This entry gives defect formation energy and gap between filled and empty levels for 9 point defects in crystals that contain oxygen. The values come from r2SCAN+D3(BJ)-ATM calculations in the unnamed code.

```
crystal,crystal structure,defect,defect formation energy (eV),gap between filled and empty levels (eV)
ScGaCu2O4,P-3m1,"Sc-on-Cu antisite, cell of 32 atoms",-1.26,0.5
AgCNO,Cmcm,"N vacancy, cell of 31 atoms",-0.77,0.1
InHO2,Pmn2_1,"H interstitial, cell of 33 atoms",1.45,0.0
Cd2SnO4,Pbam,"Ti interstitial, cell of 29 atoms",1.99,0.1
LiRuBi2O6,P2_1/c,"Li vacancy, cell of 39 atoms",3.95,0.0
AlGa2InO6,R3,"O vacancy (site 1 of 2), cell of 39 atoms",4.61,2.6
MgSiO3,R3c,"Si-on-Mg antisite, cell of 40 atoms",6.66,2.9
Ba2CuO2F,R-3m,"Ba vacancy, cell of 41 atoms",6.72,0.0
ZrO2,P2_1/c,"Zr interstitial, cell of 25 atoms",15.67,1.2
```

There is no clear link between defect formation energy and gap between filled and empty levels here. All defects are neutral. Energies refer to exchange of atoms with the pure elements.